**Calculated degree of spin polarisation near the Fermi level, Fermi velocity, net spin moment per atom and density of states near the Fermi level for crystals that contain iron**

This table records the calculated degree of spin polarisation near the Fermi level, Fermi velocity, net spin moment per atom and density of states near the Fermi level for 7 crystals that contain iron. All calculations were done with PBE in SIESTA 5.4.2. The calculations started from crystal structures that had been relaxed with PBEsol.

```
crystal   structure  degree of spin polarisation (%)  mean Fermi velocity (×10⁵ m/s)  net moment per atom (μB)  DOS within 0.2 eV of the Fermi level (states/eV per atom)
Fe2Ni     CdI2 type                             63.0                             2.7                      1.92                                                      1.143
FeCoNi         I4mm                             69.0                             2.7                      1.63                                                      1.064
CrInFeCu       P4mm                             42.5                             2.0                      1.33                                                      0.860
FePt2        I4/mmm                             30.8                             5.5                      1.20                                                      0.665
FeRu2Sn     Heusler                             63.5                             3.8                      1.03                                                      0.530
VFeC           P3m1                             17.7                             2.3                      0.38                                                      0.935
V2FeAu       P4/mmm                             18.8                             2.5                      0.14                                                      1.329
```

Of the crystals in the table, Fe2Ni had the largest net spin moment per atom, at 1.92 μB, and V2FeAu the smallest net spin moment per atom, at 0.14 μB. The degree of spin polarisation near the Fermi level and the net spin moment per atom mostly rose together: crystals with a higher degree of spin polarisation near the Fermi level generally showed a larger net spin moment per atom. FeRu2Sn did not follow this tendency. Its degree of spin polarisation near the Fermi level was higher than that of CrInFeCu (63.5 % against 42.5 %), yet its net spin moment per atom was smaller, at 1.03 μB against 1.33 μB. For Fe2Ni and FeRu2Sn, the degree of spin polarisation near the Fermi level was almost the same (63.0 % and 63.5 %), while the net spin moment per atom was clearly different (1.92 μB and 1.03 μB).